### Crystals that contain tin: effective hole mass and band gap

For 11 crystals that contain tin, I calculated effective hole mass and band gap with PBE in CP2K 2026.2, and the table collects them. For the structures themselves, a prior relaxation with PBEsol was used. Keep in mind that the mean atomic mass is simply worked out from the formula.

```
crystal            structure  mean atomic mass (u)  hole mass (mₑ)  band gap (eV)
Si2GeSnO8                 C2                    31           3.054           3.45
ZrSi2SnO8               P3m1                    33           2.170           3.10
Sc2SnO5                 Pnma                    36           3.947           3.15
KSnF3       cubic perovskite                    43           0.212           1.58
Na2WSnO6                 R-3                    44           3.309           2.80
Hf2SiSnO8               Cmm2                    53           2.044           2.86
CsLiSnN2               P-4m2                    57           1.516           0.56
HfTiSnPbO6             F-43m                    65           0.398           2.08
Ti2SnPb3O9                Cm                    65           0.578           2.13
Sn9Pb3O16               C222                    69           0.862           0.35
HfSnPb3O7               I4mm                    86           1.035           2.03
```

In general, a larger effective hole mass comes with a larger band gap in this table. An exception shows up with CsLiSnN2, whose effective hole mass of 1.516 mₑ is larger than that of HfTiSnPbO6 (0.398 mₑ). Its band gap, 0.56 eV, is nonetheless smaller than the 2.08 eV of HfTiSnPbO6.

Measured band gaps are usually larger than those from PBE.